## Calculated elastic constant C33 and volume per atom for crystals that contain hafnium

This table contains calculated values of elastic constant C33 and volume per atom for 8 crystals that contain hafnium. The calculations used PBE+D3(BJ) and were carried out in the unnamed plane-wave code.

```
crystal      structure  C33 (GPa)  volume per atom (Å³)
Ba2ZrHfO6       P4/mmm     316.53                14.746
HfTaSe4          P-6m2      55.82                22.151
HfMoS4           P-6m2      54.68                19.250
ZrHf4Ti3S16      P-3m1      47.51                20.428
Zr2Hf3Se10       P-3m1      47.39                24.326
ZrHf2Se5S         P3m1      46.30                23.891
HfSe2        CdI2 type      45.65                24.283
HfSeS             P3m1      43.98                22.970
```

In general, where the volume per atom is larger, the elastic constant C33 is lower. Compare Zr2Hf3Se10 (volume per atom 24.326 Å³, elastic constant C33 47.39 GPa) with HfSeS (volume per atom 22.970 Å³, elastic constant C33 43.98 GPa). Here the crystal with the larger volume per atom has the higher elastic constant C33.